# Computed density of states near the Fermi level, work function and surface energy for films with (11-20) faces

This brief covers 12 films with (11-20) faces. Their density of states near the Fermi level, work function and surface energy, as listed in the table, were calculated with r2SCAN in GPAW.

```
crystal,crystal structure,film,DOS within 0.2 eV of the Fermi level (states/eV per atom),work function (eV),surface energy (J/m²)
GePb2C(11-20),R3m,6.1 Å,0.32,3.281,-0.102
SrAlGe(11-20),P-6m2,12.9 Å,0.32,3.745,0.822
InNiAg(11-20),P3m1,8.9 Å,0.49,4.457,0.918
AlCu(11-20),WC type,4.1 Å,0.43,4.443,1.374
MoSiC2(11-20),R3m,6.2 Å,0.24,4.601,1.967
AlB2(11-20),P6/mmm,6.0 Å,0.22,4.908,2.191
MoN(11-20),WC type,4.3 Å,0.76,4.036,2.208
TaWN2(11-20),P-6m2,8.7 Å,0.32,4.627,2.226
MoB2(11-20),P6/mmm,13.6 Å,0.50,5.275,2.230
V2AsC(11-20),P6_3/mmc,6.1 Å,0.76,4.570,2.267
HfBe2(11-20),P6/mmm,5.7 Å,0.81,4.370,2.670
NbVC(11-20),P3m1,4.5 Å,0.81,3.476,3.191
```

As a rule, though not without exception, the crystals with a higher surface energy also show a higher density of states near the Fermi level. The tendency does not hold for AlB2(11-20) and GePb2C(11-20). Although AlB2(11-20) has a higher surface energy (2.191 J/m², against -0.102 J/m² for GePb2C(11-20)), its density of states near the Fermi level of 0.22 states/eV per atom is lower than the 0.32 states/eV per atom of GePb2C(11-20). A further exception concerns TaWN2(11-20) and InNiAg(11-20). TaWN2(11-20) has the higher surface energy (2.226 J/m² against 0.918 J/m²), yet its density of states near the Fermi level (0.32 states/eV per atom) is lower than that of InNiAg(11-20) (0.49 states/eV per atom). Although their surface energy is almost equal, at 2.191 J/m² for AlB2(11-20) and 2.208 J/m² for MoN(11-20), the two differ markedly in density of states near the Fermi level: 0.22 states/eV per atom against 0.76 states/eV per atom.